Listed below are 14 crystals of three elements with their volume per atom and minimum direct gap. These are calculated values, obtained with OFR2 in VASP 6.6.1. The mean atomic mass follows from the formula alone and was not calculated.

```
crystal	structure	volume per atom (Å³)	minimum direct gap (eV)	mean atomic mass (u)
CdSiP2	I-42d	21.0	1.4	51
Zn6SeS5	P3m1	19.8	1.8	53
BaW2Se6	C2/m	27.7	0.5	109
ZrAlAu	half-Heusler	20.4	0.6	105
AgGaS2	P3m1	18.5	1.3	60
ZrSO	P4/nmm	13.6	0.9	46
CsNbO3	P4mm	17.6	2.7	55
KNbO3	P4mm	12.8	2.5	36
GaAl3As4	R3m	22.7	1.4	56
BaTiO3	R3m	12.7	2.7	47
Pb2SeS	P4/mmm	27.2	0.3	131
KMgF3	cubic perovskite	12.4	7.8	24
AlAgS2	I-42d	20.8	2.1	50
CsNa2P	Heusler	26.3	1.3	52
```

The volume per atom ranges from 12.4 Å³ for KMgF3 to 27.7 Å³ for BaW2Se6. Crystals with a larger volume per atom tend, on the whole, to have a higher mean atomic mass as well. For CdSiP2 and AgGaS2 the tendency is reversed. The volume per atom is 21.0 Å³ for CdSiP2 and 18.5 Å³ for AgGaS2, while the mean atomic mass is 51 u and 60 u, so that the mean atomic mass of CdSiP2 is lower despite its larger volume per atom. The tendency does not hold for AlAgS2 and CsNbO3 either. Of these two, AlAgS2 has the larger volume per atom (20.8 Å³ versus 17.6 Å³), and yet its mean atomic mass of 50 u is lower than that of CsNbO3, which is 55 u. Of the crystals in the table, 4 contain oxygen. Their mean volume per atom is 14.2 Å³, while that of the others is 21.7 Å³. For ZrAlAu and AlAgS2, the volume per atom hardly differs (20.4 Å³ against 20.8 Å³), while the mean atomic mass differs clearly (105 u against 50 u).